Below are the band gap and formation energy of 15 crystals of space group Amm2, as calculated using r2SCAN in GPAW. Mean atomic masses are taken from the formulae rather than from the calculations.

| crystal | band gap (eV) | formation energy (eV/atom) | mean atomic mass (u) |
|---|---|---|---|
| KHf2BiO6 | 4.1 | -2.88 | 70.1 |
| Ba2TiPbO6 | 1.0 | -2.63 | 62.6 |
| CsPbIBr2 | 1.7 | -1.51 | 125.4 |
| Li5PS4Cl2 | 3.1 | -1.40 | 22.1 |
| Mg2Cd2TeSeS2 | 1.6 | -1.07 | 68.0 |
| ZnCd3Te2Se2 | 0.9 | -0.64 | 102.0 |
| Al3GaSbAs3 | 0.6 | -0.47 | 62.1 |
| Ni2Pd4Ge3 | 0.0 | -0.43 | 84.6 |
| CsCN | 4.7 | -0.41 | 53.0 |
| Ga3InSb2As2 | 0.0 | -0.29 | 89.7 |
| TaW2MoC4 | 0.0 | -0.24 | 86.6 |
| InAuSn | 0.0 | -0.20 | 143.5 |
| TiNiSi4 | 0.0 | -0.13 | 36.5 |
| ZrNbCu2 | 0.0 | 0.03 | 77.8 |
| RuW | 0.0 | 0.09 | 142.5 |

There is a general tendency for the band gap to be smaller where the formation energy is higher. CsCN and Ba2TiPbO6 are an exception: the formation energy of CsCN is higher (-0.41 eV/atom against -2.63 eV/atom), but its band gap of 4.7 eV is larger than that of Ba2TiPbO6 (1.0 eV).

It should be borne in mind that some of these crystals exist only on paper, and the calculations do not establish whether all of them can be made.